We calculated the density of states near the Fermi level and substitution energy of 13 point defects in crystals that contain indium with PBEsol. The runs were done in VASP 6.6.1. The table shows the results.

```
crystal	crystal structure	defect	DOS within 0.4 eV of the Fermi level (states/eV per atom)	substitution energy (eV)
Zr2InC	P6_3/mmc	Zn-doped, cell of 32 atoms	0.407	1.0
InAs	rock salt	Hg-doped, cell of 32 atoms	0.532	0.6
In	I4/mmm	Cd-doped, cell of 27 atoms	0.433	0.1
InHgPt	P3m1	Ge-doped, cell of 36 atoms	0.371	0.3
GaIn2SbAs2	P3m1	Sn-doped, cell of 24 atoms	0.149	0.5
Ti2InN	P6_3/mmc	Zn-doped, cell of 32 atoms	0.492	0.1
In2Au3Pd6Bi	I4/mmm	Mg-doped, cell of 24 atoms	0.408	-1.0
Ga2InSb2As	P3m1	Te-doped, cell of 24 atoms	0.130	-0.2
In4Sb3As	P3m1	Sn-doped, cell of 32 atoms	0.112	0.6
In2Ni	I4/mcm	Co-doped, cell of 24 atoms	0.522	0.4
InCu3O2	R-3m	Cd-doped, cell of 24 atoms	0.159	0.4
InSb	Cmcm	S-doped, cell of 24 atoms	0.367	-0.7
InMo6As	Pm-3	Ga-doped, cell of 32 atoms	0.517	-1.5
```

The substitution energy ranges from -1.5 eV for Ga-doped InMo6As to 1.0 eV for Zn-doped Zr2InC. The substitution energy and the density of states near the Fermi level show no clear relation in this table. The defects carry no charge. Their energies refer to the pure elements as the source and sink of atoms.